The table below collects the volume per atom and formation energy of 12 crystals of space group C2/m, all of which were calculated with PBEsol in VASP 6.6.1.

| crystal | volume per atom (Å³) | formation energy (eV/atom) |
|---|---|---|
| CrP4H12ICl2 | 17.749 | -0.2608 |
| ZrMo2O8 | 16.428 | -2.4273 |
| Zn2Ni3Sn2 | 15.858 | -0.1543 |
| Ti2Mo3 | 15.418 | -0.0885 |
| Zn2SbAsO7 | 12.740 | -1.3638 |
| MgAs2O6 | 12.442 | -1.5336 |
| SiGe2Sn3N6 | 12.108 | -0.0374 |
| Ta2Nb3C5 | 10.992 | -0.6591 |
| Ga4GeO8 | 10.948 | -1.9282 |
| CdP2O6 | 10.144 | -1.7922 |
| Ti2TaNb2N5 | 10.043 | -1.5082 |
| Al2NiB6 | 8.170 | -0.0536 |

Within this set, CrP4H12ICl2 has the largest volume per atom, at 17.749 Å³, whereas Al2NiB6 has the smallest volume per atom, at 8.170 Å³. No clear relation between the formation energy and the volume per atom emerges from these results.